**Table: volume per atom, elastic constant C33 and elastic constant C13, crystals of three elements**

Calculated volume per atom, elastic constant C33 and elastic constant C13 for 12 crystals of three elements (r2SCAN, the unnamed code). Mean atomic mass comes straight from the formula, not from the calculations.

| crystal | volume per atom (Å³) | C33 (GPa) | mean atomic mass (u) | C13 (GPa) |
|---|---|---|---|---|
| In2CdSe4 (I-4) | 29.392 | 43.78 | 94.0 | 24.84 |
| GaInTe3 (R32) | 30.353 | 78.49 | 113.5 | 31.70 |
| MgCdSe2 (P-4m2) | 27.524 | 61.05 | 73.7 | 44.11 |
| ZnSnP2 (I-42d) | 22.602 | 114.41 | 61.5 | 54.09 |
| Zr2AlC (P6_3/mmc) | 17.397 | 239.38 | 55.4 | 65.55 |
| AlIn3N4 (P3m1) | 14.271 | 286.44 | 53.4 | 98.86 |
| AlCu2Pt (P-3m1) | 13.408 | 304.18 | 87.3 | 108.35 |
| TiNbC2 (I4_1/amd) | 10.713 | 610.37 | 41.2 | 123.34 |
| Al4GaCo5 (P4/mmm) | 11.301 | 332.85 | 47.2 | 133.58 |
| PdPtGe (I-4m2) | 16.495 | 193.85 | 124.7 | 154.43 |
| AlCuPt2 (I-4m2) | 14.013 | 280.50 | 120.2 | 177.38 |
| TiRuO4 (P-42_1m) | 10.433 | 341.00 | 35.5 | 211.15 |

Of all entries, TiRuO4 shows the highest elastic constant C13 (211.15 GPa) and In2CdSe4 the lowest (24.84 GPa). Where the elastic constant C13 is higher, the volume per atom tends to be smaller. Against the trend, PdPtGe has a volume per atom of 16.495 Å³, larger than the 13.408 Å³ of AlCu2Pt, even though its elastic constant C13 of 154.43 GPa is higher than the 108.35 GPa of AlCu2Pt. For the 3 entries that contain indium, the mean elastic constant C13 comes to 51.80 GPa, against 119.11 GPa for the others.